We calculated substitution energy, gap between filled and empty levels and maximum atomic spin moment for 9 bismuth-doped crystals. The method was PBEsol. The program was Quantum ESPRESSO 7.5. The results are listed below.

```
crystal    crystal structure                                                             defect  substitution energy (eV)  gap between filled and empty levels (eV)  max. spin moment of an atom (μB)
TaNbN2                 P-6m2                                         Bi-doped, cell of 48 atoms                      6.96                                      0.00                               0.0
ZrHfGe2O8                I-4                                         Bi-doped, cell of 24 atoms                      3.82                                      0.00                               0.1
Si2SnO6                   C2                                         Bi-doped, cell of 36 atoms                      2.46                                      0.43                               0.2
NiSb2O4             P4_2/mbc                                         Bi-doped, cell of 28 atoms                      0.38                                      0.19                               1.5
SiGe2SnO8                 C2                                         Bi-doped, cell of 24 atoms                      3.34                                      0.26                               0.2
SiGeO4                C222_1                                         Bi-doped, cell of 24 atoms                      3.54                                      0.39                               0.2
MgGa2GeN4               Pmm2  Bi-doped, +2% biaxial strain in the (001) plane, cell of 32 atoms                      3.60                                      0.00                               0.2
SnSiO4                C222_1                                         Bi-doped, cell of 24 atoms                      2.33                                      0.36                               0.2
Si2GeN4                   Cc                                         Bi-doped, cell of 28 atoms                      4.80                                      0.00                               0.2
```

Bi-doped SiGeO4 and Bi-doped MgGa2GeN4 have nearly the same substitution energy, 3.54 eV and 3.60 eV. Their gaps between filled and empty levels differ clearly, at 0.39 eV and 0.00 eV. A higher substitution energy tends to go with a smaller gap between filled and empty levels.

Bi-doped SiGeO4 and Bi-doped NiSb2O4 run against this tendency. The substitution energy of Bi-doped SiGeO4 is higher, at 3.54 eV against 0.38 eV. Yet its gap between filled and empty levels is larger, at 0.39 eV against 0.19 eV. The 6 crystals that contain oxygen have a mean gap between filled and empty levels of 0.27 eV. The others have a mean of 0.00 eV. Each defect energy assumes exchange of atoms with the pure elements. No charged defects are considered.